### Crystals that contain tellurium: band gap, effective electron mass and mean nearest-neighbour distance

The table lists band gap, effective electron mass and mean nearest-neighbour distance for 10 crystals that contain tellurium, calculated with PBE in GPAW.

| crystal | structure | band gap (eV) | electron mass (mₑ) | mean nearest-neighbour distance (Å) |
|---|---|---|---|---|
| Zn3GeTeSe2S | Pm | 0.72 | 0.31 | 2.483 |
| MgZn2TeSe2 | P3m1 | 0.82 | 0.12 | 2.526 |
| Cd4TeS3 | Pmm2 | 0.41 | 0.09 | 2.601 |
| Cd6TeSe2S3 | P31m | 0.52 | 0.08 | 2.609 |
| ZnTe | P3m1 | 1.13 | 0.08 | 2.668 |
| Li2AlGaTe4 | I-4 | 1.72 | 0.54 | 2.682 |
| Zn2Cd3HgTe6 | P3m1 | 0.30 | 0.04 | 2.768 |
| CdPbTe2 | R3m | 0.98 | 0.22 | 2.932 |
| GeTe | rock salt | 0.35 | 0.05 | 3.001 |
| CsNaTe | P4/nmm | 1.24 | 0.27 | 3.233 |

Crystals with a larger effective electron mass mostly have a larger band gap as well. Compare Zn3GeTeSe2S and ZnTe: effective electron mass is 0.31 mₑ and 0.08 mₑ, band gap is 0.72 eV and 1.13 eV. So Zn3GeTeSe2S has the larger effective electron mass but the smaller band gap. The 4 crystals that contain cadmium have a mean band gap of 0.55 eV. The others average 1.00 eV. At the top of the band gap range is Li2AlGaTe4 with 1.72 eV. At the bottom is Zn2Cd3HgTe6 with 0.30 eV.